The values in the table are not measured but calculated: volume per atom, density and density of states near the Fermi level for 18 crystals of space group R3m that contain carbon, obtained with PBE in VASP. Keep in mind that the mean atomic mass needs no calculation of this kind, since the formula alone fixes it.

```
crystal	volume per atom (Å³)	mean atomic mass (u)	density (g/cm³)	DOS within 0.2 eV of the Fermi level (states/eV per atom)
Si5Ge2C3	13.843	32.17	3.86	0.224
Ta3VWC5	10.665	83.77	13.04	0.421
GeSnC8	8.865	28.74	5.38	0.132
Si4Ge4PbC	21.302	62.21	4.85	0.236
Hf2Ti2NbC5	11.352	60.57	8.86	0.233
Ge3Pb3C2	22.154	107.94	8.09	0.258
Ta4C3	12.436	108.55	14.49	0.246
MoSiC2	11.731	37.01	5.24	0.397
Zr2NbMoC4	11.859	52.42	7.34	0.345
TiTaAlC	14.325	66.95	7.76	0.330
NbWCN	10.913	75.69	11.52	0.363
Si7C	17.920	26.08	2.42	0.063
HfNbSiC	14.898	77.87	8.68	0.692
ZrHf3CN3	12.026	85.09	11.75	0.286
HfVWC2	12.130	87.46	11.97	0.334
TiW2Si2C5	11.979	53.18	7.37	0.423
TaNbVC2	12.048	69.76	9.62	0.399
HfTi3WC5	10.693	56.60	8.79	0.237
```

In this set, no crystal has a density above that of Ta4C3 (14.49 g/cm³), and none has one below that of Si7C (2.42 g/cm³). As a rule, the mean atomic mass and the density rise together here, although the rule need not hold for every pair. Check Ge3Pb3C2 and NbWCN for yourself. Ge3Pb3C2 has the higher mean atomic mass (107.94 u, against 75.69 u for NbWCN), yet its density (8.09 g/cm³) is lower than that of NbWCN (11.52 g/cm³). Although the atoms of Ge3Pb3C2 are heavier, it is the less dense of the two. The reason is that they take up more room: 22.154 Å³ per atom against 10.913 Å³ for NbWCN. Comparing Si4Ge4PbC with Zr2NbMoC4 gives a further exception. With a mean atomic mass of 62.21 u, Si4Ge4PbC lies above Zr2NbMoC4 at 52.42 u, so Si4Ge4PbC has the higher mean atomic mass. Even so, its density of 4.85 g/cm³ is lower than the 7.34 g/cm³ found for Zr2NbMoC4. The lower density of Si4Ge4PbC comes from its volume per atom of 21.302 Å³, against 11.859 Å³ for Zr2NbMoC4. This holds even though its atoms are heavier on average.